This table gives calculated values, not measured ones: the work function and density of states near the Fermi level of 6 films with (111) faces, obtained with LDA in PySCF 2.15.1. The crystal structures come from a prior relaxation with PBEsol.

| crystal | crystal structure | film | work function (eV) | DOS within 0.2 eV of the Fermi level (states/eV per atom) |
|---|---|---|---|---|
| Li3As(111) | Cu3Au type | 6.8 Å | 4.00 | 0.4 |
| Ni(111) | fcc | 6.0 Å | 5.31 | 1.9 |
| Ta(111) | – | 13 Å, Ta at the surface | 4.28 | 1.2 |
| Pt(111) | fcc | 18.1 Å | 6.09 | 1.9 |
| Fe3Ge(111) | Cu3Au type | 8.3 Å | 4.97 | 0.7 |
| Ta6Au(111) | – | 13 Å, Au at the surface | 5.00 | 1.2 |

Crystals with a larger work function mostly have a higher density of states near the Fermi level as well. Fe3Ge(111) departs from this tendency: its work function is larger than that of Ta(111) (4.97 eV against 4.28 eV), yet its density of states near the Fermi level is lower (0.7 states/eV per atom against 1.2 states/eV per atom).